For 14 crystals that contain silicon, we calculated the minimum optical phonon frequency and shear modulus with SevenNet-0 in SevenNet, and the results are listed in the table. Do not confuse the mean atomic mass with the calculated values. It is taken from the formula.

```
crystal                min. optical phonon at Γ (cm⁻¹)  shear modulus (GPa)  mean atomic mass (u)
Li2HgSiTe4 (I-42m)                                  36                 8.81                 94.12
CoNi2PtSi4 (P2_1/m)                                 53                46.50                 60.47
Ni3PtSiGe3 (Pm)                                     63                31.04                 77.14
Sc2Al2SiC2 (R3m)                                    76                17.01                 28.00
CoPdSi (Pm)                                         77                42.67                 64.48
Nb2VRu3Si3 (Amm2)                                   83                43.62                 69.36
NiRuSiGe (P2_1/m)                                   83                46.08                 65.12
HfNiSi2 (Pmn2_1)                                    84                43.24                 73.34
CdCo2Si (P4/mmm)                                    94                56.90                 64.59
CoNiSiGe (Pmc2_1)                                  108                41.88                 54.59
Ti3V3Si2Ge (P-6)                                   130                51.69                 47.25
HfCoSi (half-Heusler)                              153                56.69                 88.50
MgSiO3 (Imm2)                                      169                84.03                 20.08
SiC (Imm2)                                         223                88.01                 20.05
```

If we sort the table by shear modulus, SiC comes out on top with 88.01 GPa and Li2HgSiTe4 at the bottom with 8.81 GPa. You will see that minimum optical phonon frequency and shear modulus tend to rise together: where the minimum optical phonon frequency is higher, the shear modulus is mostly higher as well. CoNiSiGe and CoNi2PtSi4 run against this: CoNiSiGe has the higher minimum optical phonon frequency (108 cm⁻¹ against 53 cm⁻¹), yet its shear modulus is lower (41.88 GPa against 46.50 GPa).